The following 14 crystals that contain sulfur are listed with their band gaps, as calculated in GPAW with PBE. Geometry relaxation was done separately, with PBEsol. Mean atomic masses are taken from the formulas, not from the calculations.

| crystal | mean atomic mass (u) | band gap (eV) |
|---|---|---|
| ZrS2 (P4_2/nmc) | 51.8 | 0.717 |
| MnHgS2 (P3m1) | 79.9 | 0.000 |
| AlAgSeS (Cc) | 61.5 | 1.522 |
| PtSn3S8 (R-3m) | 67.3 | 0.950 |
| BaZrS3 (P6_3/mmc) | 64.9 | 0.000 |
| Mg3HgTe3S (Pmm2) | 86.0 | 1.211 |
| Ge2TeS (R3m) | 76.2 | 0.388 |
| MnCdS2 (P3m1) | 57.9 | 0.482 |
| PtSnS (P2_13) | 115.3 | 0.657 |
| La2VCoS6 (P4/mmm) | 58.0 | 0.000 |
| MnCrTeS (P3m1) | 66.6 | 0.000 |
| SnS2 (I-42d) | 60.9 | 1.815 |
| TaTeS (F-43m) | 113.5 | 0.000 |
| ReWS6 (P4/mmm) | 70.3 | 0.000 |

The mean atomic mass of PtSn3S8 (67.3 u) is close to that of MnCrTeS (66.6 u). Their band gaps differ clearly: 0.950 eV against 0.000 eV. For these crystals, mean atomic mass and band gap are not related in any evident way. Of the crystals listed, 3 contain tin. Their mean band gap is 1.141 eV, against 0.393 eV for the others.